This section reports calculated values of the density and lattice parameter a for 6 crystals of space group P-4m2. All calculations were carried out in Quantum ESPRESSO at the revPBE level.

| crystal | density (g/cm³) | a (Å) |
|---|---|---|
| B2AsN | 4.716 | 3.01 |
| Si2GeC | 3.785 | 3.46 |
| Ge3C | 5.365 | 3.66 |
| GaAlP2 | 3.112 | 3.91 |
| GeSn2C | 5.823 | 3.98 |
| SiGe3 | 4.398 | 4.03 |

No clear relation between density and lattice parameter a can be seen in this table.